### Mean nearest-neighbour distance and Young's modulus of crystals of space group Pm-3m

Below are 9 crystals of space group Pm-3m. For each, the mean nearest-neighbour distance and Young's modulus are given. The values come from PBEsol calculations in VASP.

| crystal | mean nearest-neighbour distance (Å) | Young's modulus (GPa) |
|---|---|---|
| Rb3KCl4 | 3.24 | 22.31 |
| CsLi3Br4 | 3.14 | 23.14 |
| RbNa3Br4 | 3.13 | 25.00 |
| Li4HI3 | 2.85 | 38.51 |
| Li3AgF4 | 2.24 | 56.40 |
| Li4Cl3F | 2.44 | 64.25 |
| CdSn3S4 | 2.83 | 74.00 |
| Sr3CdO4 | 2.52 | 148.63 |
| TiCr3N4 | 2.06 | 397.18 |

The Young's modulus is highest for TiCr3N4, 397.18 GPa, and lowest for Rb3KCl4, 22.31 GPa. In most cases a higher Young's modulus goes with a smaller mean nearest-neighbour distance. This is a tendency, not a law. An exception: CdSn3S4 has a higher Young's modulus than Li3AgF4 (74.00 GPa against 56.40 GPa). Its mean nearest-neighbour distance is larger all the same (2.83 Å against 2.24 Å).